Entries: 9 crystals of space group Pm that contain oxygen. Columns: mean nearest-neighbour distance, density and maximum atomic spin moment, as calculated with r2SCAN in VASP. The mean atomic mass follows directly from the formula and is not a calculated value.

```
crystal         mean atomic mass (u)  mean nearest-neighbour distance (Å)  density (g/cm³)  max. spin moment of an atom (μB)
ZnGa2In2CuO8                   44.71                                1.973              6.4                             0.682
TiTaNbVO8                      41.72                                1.930              6.1                             2.101
TiV2WO8                        38.47                                1.902              6.1                             1.644
TiTaV2O8                       38.22                                1.918              6.0                             1.496
MgCdCu2O4                      40.98                                1.975              5.5                             0.672
MgCdCo2O4                      39.82                                1.990              5.2                             2.626
TiNbV2O8                       30.89                                1.926              4.8                             1.482
Na6Mn2AsPC2O14                 23.14                                1.716              3.2                             4.556
TiV3O8                         27.39                                1.774              2.9                             1.082
```

Of all entries, MgCdCo2O4 has the largest mean nearest-neighbour distance at 1.990 Å, while Na6Mn2AsPC2O14 has the smallest at 1.716 Å. The mean nearest-neighbour distance and the mean atomic mass tend to rise together, with some exceptions. Not every pair follows this. For MgCdCo2O4 the mean nearest-neighbour distance is 1.990 Å, for ZnGa2In2CuO8 it is 1.973 Å, yet the mean atomic mass of MgCdCo2O4, at 39.82 u, is lower than the 44.71 u of ZnGa2In2CuO8.